**Comparing maximum atomic spin moment, maximum atomic orbital moment and density of states near the Fermi level among films with (0001) faces**

The table summarizes PBEsol+SOC results from VASP 6.6.1 for the maximum atomic spin moment, maximum atomic orbital moment and density of states near the Fermi level of 6 films with (0001) faces. We used crystal structures relaxed earlier with PBEsol.

```
crystal	crystal structure	film	max. spin moment of an atom (μB)	max. orbital moment of an atom (μB)	DOS within 0.2 eV of the Fermi level (states/eV per atom)
CoNiCu(0001)	–	12 Å, Cu at the surface	1.6	0.072	1.05
Co3Ir2(0001)	–	10 Å, Ir at the surface	1.6	0.070	1.09
Co(0001)	hcp	6.0 Å	1.6	0.082	1.12
CoNi2(0001)	–	12 Å, Ni at the surface	1.7	0.074	1.30
CoNiPt(0001)	–	12 Å, Pt at the surface	1.8	0.081	1.14
FeCoNi(0001)	–	12 Å, Fe at the surface	2.3	0.079	1.46
```

Broadly, crystals with a larger maximum atomic spin moment also tend to have a higher density of states near the Fermi level. CoNiPt(0001) does not fit this tendency: its maximum atomic spin moment is larger than that of CoNi2(0001) (1.8 μB against 1.7 μB), yet its density of states near the Fermi level is lower (1.14 states/eV per atom against 1.30 states/eV per atom). Among these crystals, FeCoNi(0001) has the highest density of states near the Fermi level at 1.46 states/eV per atom, while CoNiCu(0001) has the lowest at 1.05 states/eV per atom.